### Computed Debye temperature and elastic constant C13 for crystals of three elements

The table lists the Debye temperature and elastic constant C13 of 9 crystals of three elements, calculated with PET-MAD-S 1.6+D3(BJ) in UPET.

```
crystal	elastic Debye temperature (K)	C13 (GPa)
CdGeAs2 (I-42d)	262.02	51
GaBN2 (P-4m2)	936.19	189
Zn2SeS (P-4m2)	311.81	57
ZnHgS2 (P-4m2)	213.01	60
MgPb2Br6 (P-31m)	165.67	28
ZnGeN2 (R3m)	566.68	75
YSc4N5 (I4/m)	827.43	79
Cd2TeS (P3m1)	176.92	36
Hg3SeS2 (P3m1)	140.96	40
```

A higher elastic constant C13 mostly goes with a higher Debye temperature. A counterexample is ZnHgS2, whose elastic constant C13 of 60 GPa is higher than the 51 GPa of CdGeAs2, while its Debye temperature, 213.01 K, is lower than the 262.02 K found for CdGeAs2. In the table, the highest elastic constant C13 belongs to GaBN2 (189 GPa) and the lowest elastic constant C13 to MgPb2Br6 (28 GPa).